Listed below are the Debye temperature and bulk modulus of 9 crystals of space group Imm2. None of the values is taken from experiment: each was calculated with PET-OMat-S, with UPET 0.3.1 used for the runs.

| crystal | elastic Debye temperature (K) | bulk modulus (GPa) |
|---|---|---|
| SiC3 | 1329 | 253.87 |
| TaCrN2 | 647 | 352.84 |
| Ta5MoC3N3 | 518 | 290.51 |
| As3N5 | 516 | 81.61 |
| Ga5P4N | 443 | 83.03 |
| LaPrAl2Si2 | 390 | 80.02 |
| AlIn4AsN4 | 314 | 104.89 |
| InFe2Pb | 240 | 71.95 |
| Cd2HgSe2S | 173 | 45.63 |

The bulk modulus ranges from 45.63 GPa for Cd2HgSe2S to 352.84 GPa for TaCrN2. On the whole, a higher Debye temperature is accompanied by a higher bulk modulus, though some exceptions occur. The trend does not hold for As3N5 and AlIn4AsN4: although As3N5 has the higher Debye temperature of the two (516 K against 314 K), its bulk modulus of 81.61 GPa is lower than the 104.89 GPa of AlIn4AsN4. If Ta5MoC3N3 is compared with As3N5, the values of Debye temperature, 518 K and 516 K, are seen to be close, while those of bulk modulus, 290.51 GPa and 81.61 GPa, are not.

It should be kept in mind that such calculations cannot establish whether every crystal listed can be made. Some are known only on paper.